Worked example: elastic constant C11 and maximum zone-centre phonon frequency without LO shift of crystals that contain tin

The table below lists the elastic constant C11 and maximum zone-centre phonon frequency without LO shift of 18 crystals that contain tin, all calculated with PBE in SIESTA.

```
crystal             C11 (GPa)  max. phonon at Γ, no LO shift (cm⁻¹)
LiMgAuSn (F-43m)         71.9                                 334.6
BaSnS2 (R-3m)            77.7                                 226.1
Mg4GeSn (P4/mmm)         85.7                                 313.9
La2MgAu2Sn (P3m1)        88.7                                 233.9
LiMgPdSn (F-43m)         97.8                                 359.9
ZnSnO2 (R3m)             97.9                                 485.7
CdSn2S3 (P-3m1)          99.7                                 239.2
CdSnS2 (R-3m)            99.9                                 234.9
NiCu2AuSn4 (P3m1)       123.8                                 236.4
Ni2AuSn (Heusler)       163.3                                 181.2
SnC (zinc blende)       183.6                                 538.7
Ti2SnPbO6 (R-3)         187.3                                 637.0
MgSnN2 (P3m1)           189.1                                 629.2
GeSnN2 (R-3m)           214.1                                 491.6
Sc3SnC (Pm-3m)          220.6                                 492.6
Sc2SnPbO6 (R-3)         222.8                                 637.1
Na2MoSnO6 (R-3)         230.5                                 829.8
Ba2ZrSnO6 (P4/mmm)      270.8                                 686.0
```

In most cases, the crystal with the higher maximum zone-centre phonon frequency without LO shift also has the higher elastic constant C11. LiMgAuSn and Ni2AuSn go against this. The maximum zone-centre phonon frequency without LO shift is higher for LiMgAuSn (334.6 cm⁻¹) than for Ni2AuSn (181.2 cm⁻¹), whereas the elastic constant C11 of LiMgAuSn, 71.9 GPa, is lower than that of Ni2AuSn, 163.3 GPa.